**Density and density of states near the Fermi level of crystals of space group C2/m**

This table gives calculated density and density of states near the Fermi level for 16 crystals of space group C2/m. The calculations used PBE and were run in VASP 6.6.1. Mean atomic masses were taken from the formulas rather than calculated.

| crystal | mean atomic mass (u) | density (g/cm³) | DOS within 0.2 eV of the Fermi level (states/eV per atom) |
|---|---|---|---|
| Mg3CuO4 | 25.06 | 4.3 | 0.320 |
| Al2Cu | 39.17 | 4.4 | 0.298 |
| CuAgO2 | 50.85 | 6.5 | 0.379 |
| Nb4SiCN2 | 54.97 | 6.7 | 0.382 |
| LaZrFe4Si4 | 56.59 | 6.3 | 0.786 |
| Fe2Ni3 | 57.55 | 8.5 | 0.995 |
| Zr2TaMoC4 | 63.42 | 8.9 | 0.356 |
| VNi4Mo | 63.61 | 8.9 | 0.798 |
| HfMo3N4 | 65.30 | 10.3 | 0.375 |
| LaYRu4P4 | 75.60 | 7.6 | 0.412 |
| Ba2PbBiO6 | 78.68 | 7.8 | 0.114 |
| HfWSi4 | 79.11 | 8.8 | 0.289 |
| AlCu2Pt | 87.29 | 10.7 | 0.302 |
| Ni3Ag2Sn2 | 89.89 | 8.5 | 0.635 |
| Ga2Pt3Sb2 | 138.32 | 11.2 | 0.361 |
| W3Mo2 | 148.68 | 15.4 | 0.533 |

On the whole, the density and the mean atomic mass rise together, though not in every case. The tendency does not hold for HfMo3N4 and Ni3Ag2Sn2. With 10.3 g/cm³, HfMo3N4 has a higher density than Ni3Ag2Sn2 (8.5 g/cm³), while its mean atomic mass, 65.30 u, is lower than that of Ni3Ag2Sn2 (89.89 u). Ni3Ag2Sn2 has heavier atoms than HfMo3N4, yet it is less dense. Its atoms just take up more space: 17.64 Å³ each for Ni3Ag2Sn2, 10.55 Å³ for HfMo3N4. W3Mo2 has the highest density in the table, at 15.4 g/cm³. Mg3CuO4 has the lowest density, at 4.3 g/cm³. Averaged over the 4 crystals that contain molybdenum, the density is 10.9 g/cm³. For the others it is 7.6 g/cm³.